Below are the mean nearest-neighbour distance and Debye temperature of 9 crystals that contain zinc. Each value comes from an r2SCAN+rVV10 calculation carried out in the unnamed code.

| crystal | structure | mean nearest-neighbour distance (Å) | elastic Debye temperature (K) |
|---|---|---|---|
| ZnBe3O4 | I-42m | 1.690 | 877.66 |
| MgZnGe2O6 | R3 | 1.891 | 625.59 |
| MgZnSn2O6 | R3 | 2.028 | 502.59 |
| MgHf2ZnO6 | R3 | 2.028 | 435.63 |
| ZrZnF6 | Fm-3m | 2.008 | 412.35 |
| ZnO | P4_2/mnm | 1.932 | 354.77 |
| MgZnCd2O4 | Amm2 | 2.009 | 268.91 |
| MgZnCd2S2O2 | Amm2 | 2.114 | 235.63 |
| Zn3Hg3TeSe3S2 | P31m | 2.458 | 192.51 |

Among these crystals, Zn3Hg3TeSe3S2 has the lowest Debye temperature, 192.51 K, and ZnBe3O4 the highest, 877.66 K. On the whole, the mean nearest-neighbour distance is smaller where the Debye temperature is higher, although the rule is not strict. MgZnSn2O6 and ZnO provide a counterexample. The Debye temperature of MgZnSn2O6 is higher (502.59 K against 354.77 K), but the mean nearest-neighbour distance of MgZnSn2O6 is larger (2.028 Å against 1.932 Å).